For 6 crystals that contain oxygen, we calculated the band gap, refractive index and birefringence with LDA, using the unnamed plane-wave code. The results are collected in the table that follows. Before these calculations, each structure was relaxed with another method, PBEsol. One limitation applies throughout: calculations like these do not establish that each crystal can be made, and some are purely hypothetical.

```json
[
  {"crystal": "Sr3V2O8", "structure": "R-3m", "band gap (eV)": 3.6, "long-wavelength refractive index": 1.98, "birefringence, extraordinary less ordinary index": 0.01},
  {"crystal": "SiO2", "structure": "P4_12_12", "band gap (eV)": 5.4, "long-wavelength refractive index": 1.51, "birefringence, extraordinary less ordinary index": 0.00},
  {"crystal": "CaZnC2O6", "structure": "R-3", "band gap (eV)": 4.0, "long-wavelength refractive index": 1.77, "birefringence, extraordinary less ordinary index": -0.23},
  {"crystal": "Li2TaNbO6", "structure": "R3", "band gap (eV)": 3.5, "long-wavelength refractive index": 2.32, "birefringence, extraordinary less ordinary index": 0.01},
  {"crystal": "ZnCdC2O6", "structure": "R-3", "band gap (eV)": 3.2, "long-wavelength refractive index": 1.87, "birefringence, extraordinary less ordinary index": -0.26},
  {"crystal": "MgZnO2", "structure": "R-3m", "band gap (eV)": 2.3, "long-wavelength refractive index": 2.04, "birefringence, extraordinary less ordinary index": -0.04}
]
```

On the whole, the band gap and the refractive index move in opposite directions: where the band gap is larger, the refractive index is usually lower. The tendency does not hold everywhere. Compared with ZnCdC2O6, Sr3V2O8 has a larger band gap (3.6 eV against 3.2 eV) but a higher refractive index (1.98 against 1.87).